## Comparison of change in volume per atom, maximum gap near the Fermi level and distance to the site's neighbours across arsenic-doped crystals that contain sulfur

For 9 arsenic-doped crystals that contain sulfur, the change in volume per atom, maximum gap near the Fermi level and distance to the site's neighbours were calculated with PBE+D3(BJ), using the unnamed code, and the results are collected in the following table.

| crystal | crystal structure | defect | change in volume (%) | max. gap near the Fermi level (eV) | mean distance to neighbours (Å) |
|---|---|---|---|---|---|
| SnSeS | P3m1 | As-doped, cell of 27 atoms | -2.21 | 0.249 | 2.729 |
| MoS2 | P6_3/mmc | As-doped, +0.75% biaxial strain in the (0001) plane, cell of 24 atoms | -1.27 | 0.472 | 2.526 |
| WMo3Se3S5 | Pm | As-doped, cell of 24 atoms | -1.24 | 0.572 | 2.535 |
| W2SeS3 | P-3m1 | As-doped, cell of 36 atoms | -0.71 | 0.648 | 2.540 |
| W4Se5S3 | Cm | As-doped, cell of 24 atoms | -0.68 | 0.733 | 2.549 |
| Mo4Se3S5 | P3m1 | As-doped, cell of 36 atoms | -0.65 | 0.382 | 2.533 |
| WMoSe2S2 | P3m1 | As-doped, cell of 48 atoms | -0.47 | 0.498 | 2.548 |
| WMo3S8 | Pmm2 | As-doped, cell of 24 atoms | -0.38 | 0.493 | 2.529 |
| WTeS | R3m | As-doped, cell of 36 atoms | -0.20 | 0.409 | 2.548 |

The maximum gap near the Fermi level ranges from 0.249 eV for As-doped SnSeS to 0.733 eV for As-doped W4Se5S3. If the crystals are sorted by change in volume per atom, the values of maximum gap near the Fermi level show no recognisable trend.